We collect here the basal-plane lattice thermal conductivity at 300 K and volume per atom of 11 crystals of space group I-42m. PBEsol calculations in the unnamed plane-wave code provide every value.

| crystal | basal-plane lattice thermal conductivity at 300 K (W/(m K)) | volume per atom (Å³) |
|---|---|---|
| Zn2AlCuS4 | 15.17 | 18.63 |
| Zn2GaCuS4 | 19.20 | 18.73 |
| Cu3SbS4 | 7.68 | 18.95 |
| Zn2InCuS4 | 15.89 | 19.96 |
| Cu2AgPSe4 | 0.90 | 21.20 |
| CdCu2GeTe4 | 6.04 | 27.94 |
| In4SbAsP2 | 14.70 | 28.21 |
| TlCd2AgSe4 | 2.79 | 28.27 |
| CdAg2GeTe4 | 1.39 | 31.22 |
| MgAg2SnTe4 | 1.41 | 32.69 |
| TlAgHg2Te4 | 1.59 | 34.30 |

The volume per atom ranges from 18.63 Å³ for Zn2AlCuS4 to 34.30 Å³ for TlAgHg2Te4. A larger volume per atom usually goes with a lower basal-plane lattice thermal conductivity at 300 K, although the trend is not strict.

Compare TlCd2AgSe4 with Cu2AgPSe4: the volume per atom of TlCd2AgSe4, 28.27 Å³, exceeds that of Cu2AgPSe4, 21.20 Å³, yet the basal-plane lattice thermal conductivity at 300 K of TlCd2AgSe4, 2.79 W/(m K), is higher than the 0.90 W/(m K) of Cu2AgPSe4. With almost equal volume per atom (18.73 Å³ for Zn2GaCuS4, 18.95 Å³ for Cu3SbS4), the two crystals still reach quite different values of basal-plane lattice thermal conductivity at 300 K, 19.20 W/(m K) and 7.68 W/(m K).